Computed maximum gap near the Fermi level, outward shift of the neighbours, defect formation energy and maximum shift of a host atom, point defects in crystals that contain copper

The table lists the maximum gap near the Fermi level, outward shift of the neighbours, defect formation energy and maximum shift of a host atom of 7 point defects in crystals that contain copper, calculated with PBEsol in Quantum ESPRESSO.

```
crystal     crystal structure                                      defect  max. gap near the Fermi level (eV)  mean outward shift of neighbours (Å)  defect formation energy (eV)  max. shift of a host atom (Å)
Cu2O                     R-3m  Cu vacancy (4-fold site), cell of 23 atoms                                1.23                                −0.003                        −0.140                          0.070
GaCuO2               P6_3/mmc         Ga-on-Cu antisite, cell of 32 atoms                                0.64                                 0.092                         0.157                          0.096
KCuO                   I4/mmm                Cu vacancy, cell of 35 atoms                                1.42                                 0.277                         1.234                          0.281
Li2Cu2TeSe               P4mm                Te vacancy, cell of 23 atoms                                0.74                                −0.125                         1.992                          0.251
ScInCu2O4               P-3m1         In-on-Sc antisite, cell of 32 atoms                                0.77                                 0.050                         5.274                          0.051
Ba2CuBrO2                R-3m                Ba vacancy, cell of 23 atoms                                2.51                                 0.402                         6.457                          0.402
CuScO2                   R-3m                Sc vacancy, cell of 27 atoms                                2.58                                 0.264                        10.536                          0.320
```

Where the maximum shift of a host atom is larger, the maximum gap near the Fermi level tends to be larger as well. The Ga-on-Cu antisite in GaCuO2 and the In-on-Sc antisite in ScInCu2O4 go against it. Although the maximum shift of a host atom of the Ga-on-Cu antisite in GaCuO2 (0.096 Å) is larger than that of the In-on-Sc antisite in ScInCu2O4 (0.051 Å), its maximum gap near the Fermi level (0.64 eV) is smaller than the 0.77 eV of the In-on-Sc antisite in ScInCu2O4.

Neutral defects only, with energies for exchange of atoms with the pure elements.